Listed here are 9 crystals that contain tin together with their minimum direct gap and effective electron mass, which were obtained from PBE calculations in VASP 6.6.1. Prior to computing the properties, each structure was relaxed with PBEsol. The mean atomic mass is not a calculated result but follows directly from the chemical formula.

```
crystal	minimum direct gap (eV)	electron mass (mₑ)	mean atomic mass (u)
HfSiSnO6 (P2)	3.517	0.80	46.81
Si3SnO8 (R3m)	3.180	0.77	27.58
SiGeSn2O8 (P1)	2.659	0.57	38.84
SiSnC2 (P3m1)	2.296	0.41	42.70
HfSiSn2O8 (Pm)	1.988	0.32	47.67
Zn2SiSnO6 (R3)	2.551	0.26	37.35
SiGeSn2O8 (Pmmm)	1.173	0.23	38.84
Ge3Sn3N8 (R3)	0.728	0.13	49.01
Sn3N4 (P31c)	0.366	0.10	58.88
```

At the upper end of the range of minimum direct gap lies HfSiSnO6 with 3.517 eV, and at the lower end Sn3N4 with 0.366 eV. Moving to entries with a larger minimum direct gap, one usually finds that the effective electron mass is larger as well. Compared with SiSnC2, Zn2SiSnO6 has a larger minimum direct gap (2.551 eV vs. 2.296 eV) and still a smaller effective electron mass (0.26 mₑ vs. 0.41 mₑ), contrary to the trend. Averaged over the 6 entries that contain oxygen, the minimum direct gap is 2.511 eV, whereas the remaining crystals average 1.130 eV.